## Table of refractive index, birefringence and Poisson's ratio for crystals of space group I-4

This entry collects refractive index, birefringence and Poisson's ratio for 8 crystals of space group I-4. The values come from PBEsol calculations carried out in the unnamed code.

```
crystal     long-wavelength refractive index  birefringence, extraordinary less ordinary index  Poisson's ratio
GaAg2BS4                                2.80                                            -0.076             0.38
AlGaAg2S4                               2.60                                            -0.056             0.37
LiCdAgSiS4                              2.40                                            -0.049             0.34
ScAl2InN4                               2.45                                            -0.053             0.32
Li2BeSnS4                               2.30                                             0.095             0.30
AlAgSiSe4                               2.75                                            -0.038             0.27
ZnAlGaSe4                               2.69                                             0.026             0.25
Si4SnC5                                 2.79                                             0.014             0.19
```

In terms of Poisson's ratio, GaAg2BS4 comes top with 0.38 and Si4SnC5 bottom with 0.19. The birefringence and the Poisson's ratio tend to move in opposite directions across the table. Li2BeSnS4 does not follow this pattern: its Poisson's ratio is higher than that of Si4SnC5 (0.30 against 0.19), yet its birefringence is higher (0.095 against 0.014). Among the 4 crystals that contain sulfur, the Poisson's ratio averages 0.35. Among the remaining crystals it averages 0.26.